# Computed formation energy, density and mean nearest-neighbour distance of crystals that contain gold

The table gives formation energy, density and mean nearest-neighbour distance of 9 crystals that contain gold. These are calculated values, obtained with PBEsol in VASP 6.6.1. Note on the mass column: it is taken from the formula and was not calculated.

```
crystal	formation energy (eV/atom)	density (g/cm³)	mean nearest-neighbour distance (Å)	mean atomic mass (u)
Na2AlAuCl6 (P4/mmm)	-1.19	3.20	2.5216	48.3
NaLaAu4O8 (I-4)	-1.10	9.55	2.0764	77.0
Mg4Au3Rh (Im-3m)	-0.56	9.96	2.7770	98.9
InAg6Au (P4/mmm)	-0.05	11.57	2.8715	119.9
NbAu3Te2S2 (Cmm2)	-0.07	8.38	2.4472	125.4
Cu2Au2SnSb (I4mm)	-0.08	11.70	2.6683	126.9
Ag3Au (Fm-3m)	-0.01	12.85	2.7952	130.1
Cu3Au3Sn5Bi (P3m1)	-0.12	10.52	2.6764	132.0
MgAu2 (cubic Laves)	-0.33	12.28	2.8700	139.4
```

The mean nearest-neighbour distance of InAg6Au is the largest in the set (2.8715 Å). The mean nearest-neighbour distance of NaLaAu4O8 is the smallest (2.0764 Å). In most cases, a larger mean nearest-neighbour distance goes with a higher density.

The trend fails for Na2AlAuCl6 and NaLaAu4O8. Of the two, Na2AlAuCl6 has the larger mean nearest-neighbour distance, at 2.5216 Å against 2.0764 Å. Yet its density of 3.20 g/cm³ is lower than the 9.55 g/cm³ of NaLaAu4O8. The same kind of exception occurs for Mg4Au3Rh and Cu2Au2SnSb. Mg4Au3Rh has the larger mean nearest-neighbour distance, 2.7770 Å compared with 2.6683 Å. Its density, however, is lower, 9.96 g/cm³ compared with 11.70 g/cm³.